For this report I calculated the ionisation energy, minimum direct gap and electron affinity of 13 sheets that contain hafnium with HSE06, using VASP 6.6.1, and the results are collected in the table. All structures were taken from an earlier relaxation with PBE+D3(BJ).

```
crystal             form  ionisation energy (eV)  minimum direct gap (eV)  electron affinity (eV)
LiHf2CuSe5  single layer                    5.17                     1.16                   4.015
HfSe2           2 layers                    5.95                     2.20                   4.851
ZrHf3Se8        2 layers                    5.95                     1.05                   4.911
ZrHfSe4     single layer                    5.99                     1.10                   4.933
ZrHf2Se6        2 layers                    5.94                     1.19                   4.941
Hf2SeS3         2 layers                    6.47                     1.57                   4.944
HfS2            2 layers                    6.89                     2.92                   4.950
ZrHf3Se4S4      2 layers                    6.28                     1.37                   5.010
ZrHfS4      single layer                    6.94                     1.94                   5.034
Hf3TiS8         2 layers                    6.72                     1.44                   5.285
HfTiS4          3 layers                    6.48                     1.04                   5.492
Hf2TiSnS8   single layer                    6.87                     1.52                   5.540
HfSnS4          2 layers                    7.19                     1.80                   6.106
```

There is a rough trend in the table. The crystals with a higher ionisation energy usually also have a larger electron affinity. I noticed at least one case that does not fit. With 6.89 eV, the ionisation energy of HfS2 is higher than the 6.48 eV of HfTiS4, but the electron affinity of HfS2 is smaller, at 4.950 eV against 5.492 eV. ZrHfS4 and Hf2TiSnS8 also do not follow the pattern. With 6.94 eV, ZrHfS4 has the higher ionisation energy of the two (Hf2TiSnS8 has 6.87 eV), but its electron affinity is smaller: 5.034 eV for ZrHfS4 and 5.540 eV for Hf2TiSnS8. Of all the crystals in the table, HfSnS4 has the largest electron affinity (6.106 eV) and LiHf2CuSe5 the smallest (4.015 eV). Averaged over the 7 crystals that contain selenium, the electron affinity is 4.801 eV. For the remaining crystals the average is 5.401 eV.